## Log entry: band gap, ionisation energy and electron affinity of films with (11-20) faces

This entry collects 8 films with (11-20) faces. For each one I list the band gap, ionisation energy and electron affinity, calculated in VASP 6.6.1 at the PBEsol+D3(BJ) level. The structures are not relaxed at this level. I took them from a PBE relaxation done beforehand.

\begin{tabular}{lrrrrr}
\hline
crystal & crystal structure & film & band gap (eV) & ionisation energy (eV) & electron affinity (eV) \\
\hline
Al2InP2N(11-20) & P3m1 & 3.7 Å & 2.061 & 5.8 & 3.715 \\
AlInAs2(11-20) & R3m & 8.4 Å & 1.195 & 5.2 & 4.007 \\
Bi(11-20) & R-3m & 6.9 Å & 0.155 & 4.5 & 4.332 \\
Cd2SeS(11-20) & P3m1 & 6.4 Å & 1.813 & 6.0 & 4.165 \\
CdZnS2(11-20) & R3m & 6.0 Å & 1.952 & 6.0 & 4.038 \\
Ga5As2P3(11-20) & R3m & 7.9 Å & 1.119 & 5.2 & 4.094 \\
Al2CS(11-20) & R3m & 10.4 Å & 0.884 & 4.8 & 3.916 \\
CdSnP2(11-20) & R3m & 4.2 Å & 1.313 & 5.6 & 4.247 \\
\hline
\end{tabular}

Where the ionisation energy is higher, the band gap is usually larger too. The rule is not strict. I note Cd2SeS(11-20) as an exception. Against Al2InP2N(11-20), it has the higher ionisation energy (6.0 eV against 5.8 eV), while its band gap is smaller (1.813 eV against 2.061 eV). The band gap of Al2InP2N(11-20), 2.061 eV, is the largest band gap here, while that of Bi(11-20), 0.155 eV, is the smallest band gap.